## Table of minimum direct gaps for crystals that contain zinc

The minimum direct gaps given here for 6 crystals that contain zinc are results of MN15-L calculations run in VASP 6.6.1. All crystal structures had previously been relaxed using r2SCAN. Unlike the other columns, the mean atomic mass is not calculated but taken from the formula.

\begin{tabular}{lrrr}
\hline
crystal & structure & mean atomic mass (u) & minimum direct gap (eV) \\
\hline
HgZnTe2 & P3m1 & 130.29 & 0.44 \\
ZnHgSeS & R3m & 94.25 & 0.86 \\
ZnCdSeS & R3m & 72.21 & 1.84 \\
MgZnSeS & R3m & 50.18 & 2.77 \\
ZnSnO3 & R3c & 46.42 & 2.16 \\
ZnGeO3 & R-3 & 37.20 & 3.55 \\
\hline
\end{tabular}

ZnGeO3 has the largest minimum direct gap in the set, 3.55 eV, while HgZnTe2 has the smallest minimum direct gap, 0.44 eV. The minimum direct gap tends to fall as the mean atomic mass rises across the table. The tendency does not hold for MgZnSeS and ZnSnO3. Although MgZnSeS has a higher mean atomic mass, 50.18 u against 46.42 u, its minimum direct gap of 2.77 eV is larger than the 2.16 eV of ZnSnO3.